### Effective electron mass and density of crystals of space group C2/m

For 17 crystals of space group C2/m, the table gives the effective electron mass and density as calculated with r2SCAN in VASP 6.6.1. We take the mean atomic mass from the formula, not from the calculations.

| crystal | electron mass (mₑ) | mean atomic mass (u) | density (g/cm³) |
|---|---|---|---|
| Al3InO6 | 0.37 | 29 | 4.5 |
| In2Si2O7 | 0.38 | 36 | 5.0 |
| Sc4AlInN6 | 0.43 | 34 | 5.0 |
| RbAuI3 | 0.33 | 133 | 5.2 |
| Sc2AlGa2N5 | 0.51 | 33 | 5.4 |
| Ga4GeO8 | 0.28 | 37 | 5.6 |
| YSc2InN4 | 0.43 | 44 | 5.8 |
| Y2Sc2InN5 | 0.37 | 45 | 5.8 |
| Sc3AlIn2N6 | 0.51 | 40 | 5.8 |
| Y2Cu3BiO6 | 2.07 | 56 | 5.9 |
| HfTiO4 | 3.21 | 48 | 6.1 |
| Ba2Cu3AgO4 | 0.40 | 64 | 6.2 |
| Sc2AlIn3N6 | 0.23 | 45 | 6.5 |
| Na2TaO3 | 2.15 | 46 | 6.6 |
| KAu3S2 | 0.38 | 116 | 7.3 |
| ScGa2In3N6 | 0.16 | 51 | 7.4 |
| LuYO3 | 0.82 | 62 | 7.9 |

Of all crystals in the table, HfTiO4 has the largest effective electron mass (3.21 mₑ) and ScGa2In3N6 the smallest (0.16 mₑ). We find no clear link between density and effective electron mass in these data.